For 19 crystals that contain indium, the mean nearest-neighbour distance and density were calculated with PET-OMat-S, using UPET, and the results are collected in the table. The mean atomic mass is given for reference and is obtained from the formula alone.

| crystal | structure | mean nearest-neighbour distance (Å) | mean atomic mass (u) | density (g/cm³) |
|---|---|---|---|---|
| AlIn2N3 | Imm2 | 1.999 | 49.77 | 5.89 |
| AlIn2N3 | Cm | 2.017 | 49.77 | 5.88 |
| YSc3AlInN6 | Cm | 2.176 | 37.47 | 5.21 |
| Ba2In2O5 | Ima2 | 2.242 | 64.92 | 6.08 |
| Al2GaIn2P5 | R3m | 2.415 | 50.82 | 3.67 |
| Sc4InBP6 | P3m1 | 2.434 | 40.94 | 3.01 |
| Sc6In2CN | Fm-3m | 2.440 | 52.54 | 4.75 |
| Al2In3As2P3 | R3m | 2.504 | 64.12 | 4.22 |
| KIn2PC | P4mm | 2.523 | 62.34 | 3.93 |
| InPt5Si | P4/mmm | 2.570 | 159.76 | 16.30 |
| InMo6Se8 | R-3 | 2.571 | 88.15 | 6.83 |
| InNiCuSn | Pmm2 | 2.635 | 88.94 | 8.30 |
| In2SbAs | Cc | 2.735 | 106.58 | 5.35 |
| BaTiInSi2 | Cmmm | 2.742 | 71.24 | 5.01 |
| InP | rock salt | 2.769 | 72.90 | 5.70 |
| Cs2InCuBr6 | I4/mmm | 2.818 | 92.36 | 4.35 |
| Lu2InPd2 | P4/mbm | 2.849 | 135.52 | 10.63 |
| GaInTeSe | P2/m | 2.893 | 97.78 | 6.14 |
| In3Au2Sb | R3m | 2.901 | 143.36 | 9.36 |

The mean atomic mass and the density move mostly in the same direction: a higher mean atomic mass usually goes with a higher density. The tendency does not hold for Cs2InCuBr6 compared with AlIn2N3 (Imm2). With 92.36 u its mean atomic mass is higher than the 49.77 u of AlIn2N3 (Imm2), while its density of 4.35 g/cm³ is lower than 5.89 g/cm³. Why is Cs2InCuBr6 less dense than AlIn2N3 (Imm2) when its atoms are heavier? They take up more room, at 35.2 Å³ per atom against 14.0 Å³.